Crystals that contain silver: product of resistivity and mean free path and minimum optical phonon frequency

Below are product of resistivity and mean free path and minimum optical phonon frequency of 10 crystals that contain silver. All values were calculated with PBEsol using VASP.

| crystal | structure | resistivity × mean free path (×10⁻¹⁶ Ω m²) | min. optical phonon at Γ (cm⁻¹) |
|---|---|---|---|
| InAgBi | Imm2 | 10.297 | 34 |
| CuAgRhIr | P3m1 | 7.667 | 58 |
| YAg2B2C | I4/mmm | 14.557 | 67 |
| CuAg | Pmmn | 7.805 | 76 |
| AgPd | WC type | 8.754 | 81 |
| LiAg2Sn | Heusler | 11.881 | 89 |
| TiCu4Ag | F-43m | 10.197 | 93 |
| Al3CuAg | P3m1 | 12.800 | 95 |
| Al3Ag | Cu3Au type | 6.552 | 97 |
| NiAg2 | I4/mmm | 8.554 | 110 |

NiAg2 has the highest minimum optical phonon frequency in the table, 110 cm⁻¹, and InAgBi the lowest, 34 cm⁻¹. Minimum optical phonon frequency and product of resistivity and mean free path look unrelated across these entries.